This table summarizes calculated values of elastic constant C12 and band gap for 8 crystals of space group Fm-3m that contain oxygen. Each value comes from PBEsol, as implemented in VASP.

| crystal | C12 (GPa) | band gap (eV) |
|---|---|---|
| Sr6ZrO8 | 51.1 | 3.8 |
| Sr6HfO8 | 51.5 | 3.6 |
| Ba2LaTaO6 | 68.5 | 3.5 |
| Ba2YTaO6 | 73.3 | 3.4 |
| Sr6TiO8 | 52.1 | 3.3 |
| Sr2InPO6 | 109.6 | 1.4 |
| Ba2NiWO6 | 107.2 | 0.9 |
| Ba2TiTaO6 | 105.4 | 0.0 |

At one end of the range stands Sr2InPO6, with an elastic constant C12 of 109.6 GPa, and at the other Sr6ZrO8, with 51.1 GPa. A higher elastic constant C12 generally goes along with a smaller band gap in this set. An example of an exception is provided by Sr2InPO6 and Ba2TiTaO6. The elastic constant C12 is higher for Sr2InPO6 (109.6 GPa) than for Ba2TiTaO6 (105.4 GPa), but the band gap is larger for Sr2InPO6, at 1.4 eV against 0.0 eV.